Calculated minimum direct gap, elastic constant C13 and longitudinal speed of sound of crystals that contain mercury

Listed below are 13 crystals that contain mercury with their minimum direct gap, elastic constant C13 and longitudinal speed of sound. All values were calculated with PBEsol, using VASP.

| crystal | structure | minimum direct gap (eV) | C13 (GPa) | longitudinal speed of sound (km/s) |
|---|---|---|---|---|
| Zn3Hg2Te5 | I-4m2 | 0.19 | 38.87 | 3.3 |
| MgCdHgSe3 | P3m1 | 0.21 | 35.12 | 3.5 |
| AlHgAsSe | R3m | 0.22 | 40.45 | 3.9 |
| ZnCd2HgTe4 | P-4m2 | 0.29 | 37.21 | 3.2 |
| ZnHgS2 | R3m | 0.35 | 48.40 | 4.0 |
| Cu2HgI4 | P-42m | 0.37 | 18.02 | 2.4 |
| KLiHgTe2 | I-4m2 | 0.52 | 12.31 | 2.4 |
| Zn2HgSeS2 | P3m1 | 0.53 | 45.60 | 4.0 |
| Zn3HgSe2S2 | P3m1 | 0.67 | 43.34 | 4.2 |
| MgCdHgS3 | P3m1 | 0.69 | 42.16 | 4.1 |
| Ga2HgTe4 | I-4 | 0.72 | 25.49 | 2.9 |
| HgP2 | P4_32_12 | 1.16 | 50.26 | 4.1 |
| HgAs2O6 | P-31m | 1.42 | 77.15 | 5.2 |

The elastic constant C13 and the longitudinal speed of sound broadly rise together in this table. ZnHgS2 goes against this. Its elastic constant C13 is higher than that of Zn3HgSe2S2 (48.40 GPa against 43.34 GPa), yet its longitudinal speed of sound is lower (4.0 km/s against 4.2 km/s). Taking the 4 crystals that contain tellurium, the elastic constant C13 averages 28.47 GPa, against 44.50 GPa for the remainder. At the top of the range in elastic constant C13 stands HgAs2O6, with 77.15 GPa. At the bottom stands KLiHgTe2, with 12.31 GPa.